## Calculated density, formation energy and mean nearest-neighbour distance of crystals that contain titanium

The values of density, formation energy and mean nearest-neighbour distance in this table are calculated, not measured. They come from MACE-MPA-0 runs in MACE for 11 crystals that contain titanium.

```
crystal     structure  density (g/cm³)  formation energy (eV/atom)  mean nearest-neighbour distance (Å)
Ti5Nb              Cm             5.28                        0.03                                 2.80
Ti2Cu          I4/mmm             5.75                       -0.11                                 2.70
Hf2TiMoSi4       Pmm2             7.77                       -0.40                                 2.60
TiAl2Co        P4/mmm             4.77                       -0.49                                 2.57
ZrTi3Si4         Pmm2             4.61                       -0.54                                 2.61
Ti4NbRu5         P4/m             8.83                       -0.65                                 2.66
TiAlN            P31m             4.27                       -0.92                                 2.03
TiVS4          I4_1md             3.41                       -0.93                                 2.32
LaTiTaNbO8         P2             6.31                       -3.09                                 1.96
BaSrTi2O6        Pmm2             5.38                       -3.26                                 2.08
YSc2TiO6          R32             4.39                       -3.33                                 2.02
```

In this table, the formation energy tends to be higher where the mean nearest-neighbour distance is larger. Ti4NbRu5 and Hf2TiMoSi4 do not fit the tendency. The mean nearest-neighbour distance is 2.66 Å for Ti4NbRu5 and 2.60 Å for Hf2TiMoSi4. The formation energy is -0.65 eV/atom for Ti4NbRu5 and -0.40 eV/atom for Hf2TiMoSi4, so the formation energy of Ti4NbRu5 is lower. TiAlN and YSc2TiO6 are close in mean nearest-neighbour distance: 2.03 Å and 2.02 Å. In formation energy they are far apart: -0.92 eV/atom and -3.33 eV/atom.